Using SIESTA 5.4.2 at the vdW-DF-C09 level, I obtained the band gap and mean nearest-neighbour distance of 9 crystals that contain selenium, as listed below. Unlike the other columns, the mean atomic mass comes from the formula and not from any calculation.

```
crystal       structure  band gap (eV)  mean nearest-neighbour distance (Å)  mean atomic mass (u)
LiMo3Se6          P-3m1            0.0                                 2.57                    77
PbSe          rock salt            0.4                                 3.07                   143
Ag2HgSnSe4        I-42m            0.0                                 2.61                   106
NbSe2          P6_3/mmc            0.0                                 2.61                    84
SnSeS                Cm            0.5                                 2.65                    77
GaSb3Te2SeS3         Cm            0.2                                 2.71                    87
CdPbTeSe          P-6m2            0.0                                 2.80                   132
Bi4Se3S3           P2/m            0.3                                 2.84                   117
Rb2Se3           Cmc2_1            0.6                                 2.85                    82
```

- Crystals with a larger mean nearest-neighbour distance mostly have a larger band gap as well.
- Not every pair follows this. For CdPbTeSe the mean nearest-neighbour distance is 2.80 Å and for SnSeS it is 2.65 Å, so CdPbTeSe has the larger mean nearest-neighbour distance, yet the band gap of CdPbTeSe, 0.0 eV, is smaller than that of SnSeS, 0.5 eV.
- The mean nearest-neighbour distance is nearly the same for Bi4Se3S3 and Rb2Se3 (2.84 Å and 2.85 Å), yet their band gaps differ clearly: 0.3 eV and 0.6 eV.

These results say nothing about whether each crystal can be made. A few exist only on paper.